## Computed densities of states at the Fermi level for crystals of three elements

The densities of states at the Fermi level reported here for 21 crystals of three elements are calculated values. I obtained them with r2SCAN, as implemented in the unnamed plane-wave code, and list them in the table. The structures used here had been relaxed with PBE in advance. The mean atomic mass follows from the formula and does not depend on the calculations.

| crystal | structure | mean atomic mass (u) | DOS at the Fermi level (states/eV per atom) |
|---|---|---|---|
| CoNiSi4 | R-3m | 38.3 | 0.18 |
| TiWO4 | Cmmm | 49.3 | 0.61 |
| Mn2AlGa | Pmmm | 51.6 | 0.48 |
| Mn5Al2Ga3 | C2/m | 53.8 | 0.47 |
| Ni2SiGe | P2_1/m | 54.5 | 0.25 |
| AlNi2As | Pmn2_1 | 54.8 | 0.33 |
| Al2Ga3Co5 | R-3m | 55.8 | 0.46 |
| Fe5Co2Ni3 | P4/mmm | 57.3 | 0.82 |
| Nd2CuO4 | I4/mmm | 59.4 | 1.57 |
| Ni4SiGe3 | R3 | 60.1 | 0.30 |
| RuPbO3 | cubic perovskite | 71.3 | 0.25 |
| Fe5Co2Pd3 | P4/mmm | 71.6 | 0.45 |
| CoCu5Sn2 | Pmm2 | 76.8 | 0.52 |
| Cu5AgSn2 | Pmm2 | 82.9 | 0.24 |
| CeGd3O4 | Amm2 | 84.5 | 0.41 |
| Mn3CrTe4 | C2/m | 90.9 | 0.33 |
| Mn3NiTe4 | C2/m | 91.7 | 0.24 |
| Mn3CoTe4 | C2/m | 91.8 | 0.54 |
| Pt4SiGe3 | R3 | 128.3 | 0.21 |
| Cd2BiBr | P-6m2 | 128.4 | 0.47 |
| LuZrAu4 | C2/m | 175.7 | 0.22 |

Across this set, the mean atomic mass does not follow the density of states at the Fermi level in any clear way. Of the crystals in the table, Nd2CuO4 has the highest density of states at the Fermi level, 1.57 states/eV per atom, and CoNiSi4 has the lowest, 0.18 states/eV per atom. I find a mean density of states at the Fermi level of 0.78 states/eV per atom for the 3 crystals that contain copper, and of 0.39 states/eV per atom for the rest.